The table below lists maximum gap near the Fermi level and defect formation energy for 8 point defects in crystals that contain indium. These are calculated values, obtained with PBEsol using SIESTA 5.4.2.

```
crystal     crystal structure                                                                                      defect  max. gap near the Fermi level (eV)  defect formation energy (eV)
Sc5In2N7                 C2/m                                                  Sc vacancy (site 1 of 3), cell of 27 atoms                                1.07                           9.7
Sc2InN3                P2_1/m                                         N vacancy (next to 1 In and 5 Sc), cell of 23 atoms                                1.05                           3.8
Ga3InAs2P2               Pmm2  P vacancy (next to 2 Ga and 2 In), +1% biaxial strain in the (001) plane, cell of 31 atoms                                0.41                           2.6
Sc3InN4                  R-3m                                                           Li interstitial, cell of 33 atoms                                0.48                           2.5
InGaZnO4                  R3m                                                         Ga-on-Zn antisite, cell of 28 atoms                                1.31                          -0.1
InBr                     Cmcm                                                           Li interstitial, cell of 25 atoms                                0.63                          -0.3
AlIn3N4                 P-43m                                                         Al-on-In antisite, cell of 32 atoms                                0.68                          -2.8
ScInO3                    R32                                                         Sc-on-In antisite, cell of 40 atoms                                3.02                          -5.3
```

In this table there is no clear relation between the maximum gap near the Fermi level and the defect formation energy. At the top end of the defect formation energy column sits the Sc vacancy in Sc5In2N7 with 9.7 eV. At the bottom end sits the Sc-on-In antisite in ScInO3 with -5.3 eV. Among the crystals, 4 contain nitrogen. Their average defect formation energy is 3.3 eV, against -0.8 eV for the rest of the table. The defects are neutral, and their energies are for atoms exchanged with the pure elements.